### Minimum direct gap and volume per atom of crystals of space group Cm

We look at the minimum direct gap and volume per atom of 11 crystals of space group Cm. The numbers are calculated, not measured. The method is r2SCAN, and the program is VASP.

| crystal | minimum direct gap (eV) | volume per atom (Å³) |
|---|---|---|
| YAl3B2N6 | 1.255 | 10.7 |
| Sc2GaInN4 | 1.897 | 11.3 |
| In2SiGeO7 | 3.154 | 12.5 |
| CaZn3O4 | 1.788 | 13.2 |
| AlIn3N4 | 0.747 | 14.2 |
| LuScTa2O8 | 4.566 | 14.3 |
| Y2GaIn3N6 | 1.417 | 15.7 |
| Ag2HgSiTe3Se | 0.448 | 30.1 |
| Al2GaIn2Sb5 | 0.755 | 31.5 |
| Cd3Te2S | 0.709 | 31.7 |
| Sn2Sb2Te3S2 | 0.388 | 31.8 |

The minimum direct gap is largest for LuScTa2O8 (4.566 eV). It is smallest for Sn2Sb2Te3S2 (0.388 eV). The minimum direct gap and the volume per atom tend to move in opposite directions. A larger minimum direct gap mostly comes with a smaller volume per atom. An exception appears with LuScTa2O8 and YAl3B2N6. Of the two, LuScTa2O8 has the larger minimum direct gap: 4.566 eV versus 1.255 eV. Its volume per atom, however, is larger: 14.3 Å³ versus 10.7 Å³. Among the crystals that contain oxygen, 3 in all, the mean minimum direct gap is 3.169 eV. Among the remaining ones it is 0.952 eV.